Surface energy, ionisation energy and mean nearest-neighbour distance in films that contain fluorine, calculated values

The table lists surface energy, ionisation energy and mean nearest-neighbour distance for 18 films that contain fluorine. All values were calculated with PBEsol in GPAW.

<table>
<tr><th>crystal</th><th>crystal structure</th><th>film</th><th>surface energy (J/m²)</th><th>ionisation energy (eV)</th><th>mean nearest-neighbour distance (Å)</th></tr>
<tr><td>ScOF(010)</td><td>P2_1/c</td><td>5.1 Å</td><td>2.05</td><td>3.82</td><td>1.95</td></tr>
<tr><td>MgF2(001)</td><td>rutile</td><td>4.6 Å</td><td>1.12</td><td>7.53</td><td>1.90</td></tr>
<tr><td>SrCdSbF(100)</td><td>P4/nmm</td><td>8.9 Å</td><td>0.57</td><td>3.08</td><td>2.59</td></tr>
<tr><td>SrCa2F6(100)</td><td>I4/mmm</td><td>3.9 Å</td><td>0.52</td><td>7.22</td><td>2.26</td></tr>
<tr><td>BaSrF4(100)</td><td>P4/nmm</td><td>6.3 Å</td><td>0.51</td><td>6.17</td><td>2.51</td></tr>
<tr><td>CaCdF4(11-20)</td><td>R-3m</td><td>3.8 Å</td><td>0.51</td><td>7.46</td><td>2.22</td></tr>
<tr><td>ZnF2(110)</td><td>rutile</td><td>13.3 Å</td><td>0.46</td><td>8.19</td><td>1.99</td></tr>
<tr><td>CaHgF4(010)</td><td>Cmmm</td><td>11.1 Å</td><td>0.42</td><td>7.08</td><td>2.22</td></tr>
<tr><td>CaF2(111)</td><td>fluorite</td><td>9.4 Å</td><td>0.42</td><td>8.10</td><td>2.34</td></tr>
<tr><td>BaIF(100)</td><td>P4/nmm</td><td>6.9 Å</td><td>0.39</td><td>4.82</td><td>2.89</td></tr>
<tr><td>SrF2(111)</td><td>fluorite</td><td>13.3 Å</td><td>0.38</td><td>7.75</td><td>2.48</td></tr>
<tr><td>Cs2NaFeF6(110)</td><td>Fm-3m</td><td>12.3 Å</td><td>0.37</td><td>5.70</td><td>2.19</td></tr>
<tr><td>Cs2InAgF6(110)</td><td>Fm-3m</td><td>9.6 Å</td><td>0.30</td><td>6.07</td><td>2.30</td></tr>
<tr><td>AgF(001)</td><td>rock salt</td><td>4.9 Å</td><td>0.28</td><td>5.84</td><td>2.45</td></tr>
<tr><td>Cs2SnF6(11-20)</td><td>P-3m1</td><td>9.4 Å</td><td>0.27</td><td>8.05</td><td>2.20</td></tr>
<tr><td>Cd3Br4F2(100)</td><td>I4/mmm</td><td>4.0 Å</td><td>0.20</td><td>6.39</td><td>2.37</td></tr>
<tr><td>PbBrF(100)</td><td>P4/nmm</td><td>4.1 Å</td><td>0.18</td><td>6.84</td><td>2.50</td></tr>
<tr><td>CsBiF6(11-20)</td><td>R-3</td><td>4.0 Å</td><td>0.08</td><td>9.39</td><td>2.13</td></tr>
</table>

For surface energy, the top value is 2.05 J/m², for ScOF(010). The bottom value is 0.08 J/m², for CsBiF6(11-20). In this table, surface energy and ionisation energy show no clear relation.